The table that follows gives calculated values of formation energy, density and minimum direct gap for 8 crystals that contain calcium. All calculations were run in the unnamed code with r2SCAN.

| crystal | formation energy (eV/atom) | density (g/cm³) | minimum direct gap (eV) |
|---|---|---|---|
| Ba4CaZr5O15 (Cmmm) | -3.56 | 5.819 | 3.9 |
| SrCaTiSnO6 (Pmm2) | -2.91 | 5.126 | 3.8 |
| Sr2CaTi3O9 (P4/mmm) | -3.43 | 4.733 | 2.7 |
| Ca3PbF8 (P4/mmm) | -3.81 | 4.626 | 5.0 |
| Ca3SnSe4 (Pmmm) | -1.82 | 4.317 | 1.6 |
| Ca4BiPO (I4mm) | -1.81 | 4.049 | 1.6 |
| Ca3BiP (P-6m2) | -0.95 | 3.280 | 0.6 |
| RbCa2AsSe (I-4m2) | -1.25 | 2.614 | 1.2 |

Crystals with a larger minimum direct gap tend to have a higher density as well. Counter to this trend, the minimum direct gap of Ca3PbF8 (5.0 eV) is larger than that of SrCaTiSnO6 (3.8 eV), and yet the density of Ca3PbF8 (4.626 g/cm³) is lower than that of SrCaTiSnO6 (5.126 g/cm³). The 4 crystals that contain oxygen have a mean density of 4.932 g/cm³, compared with 3.709 g/cm³ for the rest. No crystal in the table exceeds Ba4CaZr5O15 in density (5.819 g/cm³), and none falls below RbCa2AsSe (2.614 g/cm³).

It should be kept in mind that calculations like these cannot tell whether all of the crystals can be made. Several exist only on paper.